The following table lists 7 crystals of space group P3m1 that contain sulfur together with their band gaps, values that were obtained from LDA calculations carried out in GPAW 26.7.0 with local orbitals. Before these calculations were carried out, the crystal structures had been relaxed with a different method, rev-vdW-DF2. Unlike the other columns, the mean atomic mass is not calculated but simply follows from the formula of each crystal.

| crystal | mean atomic mass (u) | band gap (eV) |
|---|---|---|
| Ge3TeSeS | 76 | 0.5 |
| ZnPbSeS | 96 | 0.7 |
| W4Se7S | 110 | 0.8 |
| PtSn2SeS5 | 75 | 0.4 |
| TiTeS | 69 | 0.0 |
| Ti2Sn2Se7S | 77 | 0.0 |
| SnPbSeS | 109 | 0.6 |

Ge3TeSeS and Ti2Sn2Se7S have nearly the same mean atomic mass, 76 u and 77 u, yet their values of band gap differ clearly, at 0.5 eV and 0.0 eV. Looking across the table, the band gap is mostly larger where the mean atomic mass is higher, even if this does not hold for every pair of crystals. An exception can be seen in Ti2Sn2Se7S compared with PtSn2SeS5, since Ti2Sn2Se7S has a higher mean atomic mass (77 u as opposed to 75 u) but a smaller band gap (0.0 eV as opposed to 0.4 eV).